## On the birefringence and lattice parameter a of crystals of space group R3m that contain oxygen

The table lists birefringence and lattice parameter a for 11 crystals of space group R3m that contain oxygen, calculated with r2SCAN in the unnamed plane-wave code.

| crystal | birefringence, extraordinary less ordinary index | a (Å) |
|---|---|---|
| VGa3O7 | 0.00 | 8.0731 |
| SnPbO3 | −0.02 | 5.7888 |
| HfPbO3 | −0.04 | 5.8554 |
| PbZrO3 | −0.05 | 5.9003 |
| KNbO3 | −0.10 | 5.6804 |
| AlSbO3 | −0.12 | 5.3972 |
| KLiNb2O6 | −0.12 | 5.7032 |
| K2BrClO6 | −0.13 | 5.8642 |
| KBrO3 | −0.13 | 5.9524 |
| RbBrO3 | −0.13 | 6.2036 |
| PbTiO3 | −0.17 | 5.5886 |

Values of birefringence run from -0.17 (PbTiO3) up to 0.00 (VGa3O7). Here the lattice parameter a and the birefringence are not clearly related.